**Entropy at 298 K and effective electron mass of crystals of space group Cm**

Here the entropy at 298 K and effective electron mass of 8 crystals of space group Cm are shown. Each value was calculated in Quantum ESPRESSO, with PBEsol as the method.

| crystal | entropy at 298 K (J/(K·mol of atoms)) | electron mass (mₑ) |
|---|---|---|
| AlBN2 | 8 | 0.7 |
| Mg6SbAs3 | 34 | 0.2 |
| ScAl3N4 | 12 | 0.3 |
| Cd2TeS | 43 | 0.1 |
| MgZnO2 | 19 | 0.3 |
| Mg2TeSe | 37 | 0.2 |
| AlB3N4 | 6 | 0.5 |
| GaInN2 | 20 | 0.1 |

The highest entropy at 298 K in the table is found for Cd2TeS (43 J/(K·mol of atoms)), and the lowest entropy at 298 K for AlB3N4 (6 J/(K·mol of atoms)). When the crystals are compared in pairs, the one with the larger effective electron mass usually has the lower entropy at 298 K. The trend does not hold everywhere. Compared with GaInN2, Mg2TeSe has a larger effective electron mass (0.2 mₑ against 0.1 mₑ), but its entropy at 298 K is higher (37 J/(K·mol of atoms) against 20 J/(K·mol of atoms)). When the mean entropy at 298 K is taken separately, 9 J/(K·mol of atoms) is obtained for the 3 crystals that contain aluminium and 31 J/(K·mol of atoms) for the others.